Data brief: minimum direct gaps of crystals of space group P-6m2

The minimum direct gaps of 8 crystals of space group P-6m2 were computed at the HSE06@PBE level with GPAW. The table below gives the results. The calculations used structures relaxed beforehand with PBEsol. The mean atomic masses were derived from the formulas alone.

```
crystal    mean atomic mass (u)  minimum direct gap (eV)
GaInBi2S6                 79.49                    1.523
Cs3BrCl2                  91.59                    5.702
SiC                       20.05                    3.098
GaAlN2                    31.18                    3.097
Y2GaInS6                  55.47                    1.406
Ba3Te2Se                 124.36                    2.810
MgZnO2                    30.42                    3.848
BaLiP                     58.41                    1.366
```

Sorting by the mean atomic mass did not bring the minimum direct gap into any clear order here. Averaged over the 3 crystals that contain gallium, the minimum direct gap was 2.009 eV, against 3.365 eV for the rest. The minimum direct gap was largest for Cs3BrCl2, with 5.702 eV, and smallest for BaLiP, with 1.366 eV.